Crystals that contain cerium and their refractive index and maximum zone-centre phonon frequency without LO shift

The table lists 6 crystals that contain cerium together with their refractive index and maximum zone-centre phonon frequency without LO shift, as calculated with PBEsol in VASP 6.6.1.

\begin{tabular}{lrrr}
\hline
crystal & structure & long-wavelength refractive index & max. phonon at Γ, no LO shift (cm⁻¹) \\
\hline
BaNaCeAsO6 & F-43m & 2.25 & 757.1 \\
CeO2 & rutile & 2.51 & 639.3 \\
Ce2ZrO6 & P-3m1 & 2.70 & 562.0 \\
Ce2SnO6 & P-3m1 & 2.76 & 511.6 \\
CeO2 & I4\_1/amd & 2.39 & 473.6 \\
CeO2 & fluorite & 2.80 & 435.1 \\
\hline
\end{tabular}

Of the crystals in the table, BaNaCeAsO6 has the highest maximum zone-centre phonon frequency without LO shift, at 757.1 cm⁻¹, and CeO2 (fluorite) the lowest, at 435.1 cm⁻¹. On the whole, the refractive index goes down as the maximum zone-centre phonon frequency without LO shift goes up, although some crystals may not fit the trend. Compare Ce2ZrO6 with CeO2 (I4_1/amd). The maximum zone-centre phonon frequency without LO shift is higher for Ce2ZrO6 (562.0 cm⁻¹ against 473.6 cm⁻¹), but the refractive index of Ce2ZrO6 is higher (2.70 against 2.39).